**Surface energy and mean nearest-neighbour distance for a set of films that contain nickel**

The following values of surface energy and mean nearest-neighbour distance were computed for 13 films that contain nickel. All calculations were performed with PBE in SIESTA.

| crystal | crystal structure | film | surface energy (J/m²) | mean nearest-neighbour distance (Å) |
|---|---|---|---|---|
| LiNiO2(001) | I4_1/amd | 8.3 Å | 1.31 | 1.94 |
| NiIrSi2(100) | Pmn2_1 | 3.5 Å | 2.00 | 2.26 |
| NiSi(100) | Pnma | 7.6 Å | 2.25 | 2.30 |
| NiPdSi2(010) | Pmn2_1 | 5.4 Å | 1.73 | 2.37 |
| NiGe(100) | Pnma | 8.0 Å | 1.83 | 2.39 |
| FeNi(11-20) | WC type | 6.2 Å | 2.59 | 2.44 |
| TiNiCu(110) | I4mm | 11.1 Å | 1.96 | 2.48 |
| AlNi(110) | CsCl type | 18.2 Å | 1.73 | 2.49 |
| Zn2NiCu(110) | P4/mmm | 7.7 Å | 1.83 | 2.49 |
| NiCu3(111) | Cu3Au type | 8.2 Å | 1.85 | 2.50 |
| VNi2(001) | Immm | 15.0 Å | 2.93 | 2.51 |
| MgTiNi2Bi2(11-20) | R3m | 8.6 Å | 1.09 | 2.52 |
| NiAu3(111) | Cu3Au type | 4.6 Å | 1.18 | 2.69 |

No clear relation between the surface energy and the mean nearest-neighbour distance can be seen in this table. Of the crystals listed, NiAu3(111) has the largest mean nearest-neighbour distance (2.69 Å), while LiNiO2(001) has the smallest mean nearest-neighbour distance (1.94 Å).